Crystals of three elements compared by band gap and minimum optical phonon frequency

This covers 19 crystals of three elements. The band gap and minimum optical phonon frequency in the table were all obtained from PBE calculations in VASP.

```
crystal,structure,band gap (eV),min. optical phonon at Γ (cm⁻¹)
MgBe3O4,I-42m,5.686,339.58
SiGe3O8,Cmmm,1.876,168.87
CaSeO4,I4_1/a,3.252,136.73
Al4RhIr3,Im-3m,0.000,120.34
FeSbAs,Pmn2_1,0.000,90.80
TiVGe2,Pmm2,0.000,83.59
In2CO,P3m1,0.000,75.64
ZrPtSi,Pnma,0.000,74.06
La2TeS2,P-3m1,1.871,73.72
LuNi2Ge2,I4/mmm,0.000,69.12
Zn3Ga2O6,R3m,0.879,56.44
ZrHfO4,P-4m2,4.259,54.30
Zn4SeS3,R3m,1.442,52.98
In4As3P,P3m1,0.000,33.18
AgBiO2,C2/c,1.157,26.17
LiAuS,Fddd,1.583,23.98
BeCuP,P4/nmm,0.000,-86.81
PbZrO3,cubic perovskite,2.325,-123.76
Ge2SeS,P4/mmm,0.000,-133.78
```

MgBe3O4 has the highest minimum optical phonon frequency in the table (339.58 cm⁻¹), and Ge2SeS has the lowest minimum optical phonon frequency (-133.78 cm⁻¹). There's no clear trend linking the minimum optical phonon frequency to the band gap among these crystals.

The phonon frequencies are listed as usual, with imaginary ones given as negative numbers. A negative value therefore means the structure isn't stable in this form.